Crystals that contain calcium: mean nearest-neighbour distance and band gap

The table below gives calculated values of the mean nearest-neighbour distance and band gap for 10 crystals that contain calcium. All calculations used PBEsol as implemented in VASP.

```
crystal       structure  mean nearest-neighbour distance (Å)  band gap (eV)
CaZrTa2O8            C2                               1.9596           3.53
Ca3ZrSn2O9         Cmmm                               2.1281           2.68
CaPCl              I4mm                               2.4141           0.00
Ca3AsN            Pm-3m                               2.5504           0.62
Ca2CuGe            Amm2                               2.6786           0.00
Ca4ZrHf3Te12        P-1                               2.8967           0.15
CaY2Te3Se            Pm                               2.9532           0.32
BaCaY2Mg8          P3m1                               3.1980           0.00
Ca4Li2CdHg         R-3m                               3.2507           0.00
BaCaBi           I4/mmm                               3.2618           0.00
```

At 3.2618 Å, the mean nearest-neighbour distance of BaCaBi is the largest in the table. That of CaZrTa2O8, 1.9596 Å, is the smallest. A larger band gap mostly goes together with a smaller mean nearest-neighbour distance. One departure from this trend involves CaY2Te3Se and CaPCl: although the band gap of CaY2Te3Se is larger (0.32 eV versus 0.00 eV), its mean nearest-neighbour distance, 2.9532 Å, is larger than that of CaPCl, 2.4141 Å. With PBEsol, calculated band gaps usually fall below the measured values.